Crystals of space group P1: calculated band gaps

Calculations with PBE in VASP 6.6.1 have given us the band gaps of 6 crystals of space group P1, which are set out in the table below. We took the crystal structures as relaxed earlier with LDA. The mean atomic mass in the table is not a result of the calculations but follows directly from the formula.

```
crystal	band gap (eV)	mean atomic mass (u)
Si9Ge3N16	4.18	24.81
Si2GeN4	3.97	26.40
Si3Ge9N16	3.17	34.36
Bi2Sb2Te5S	0.22	133.15
Bi4Sb4Te10SeS	0.19	135.50
Bi2Sb2Te5Se	0.15	137.85
```

The largest band gap in the table belongs to Si9Ge3N16 (4.18 eV), and the smallest to Bi2Sb2Te5Se (0.15 eV). In this table the order by mean atomic mass is precisely the opposite of the order by band gap. Taking the mean band gap separately, we obtain 3.77 eV for the 3 crystals that contain germanium and 0.19 eV for all others.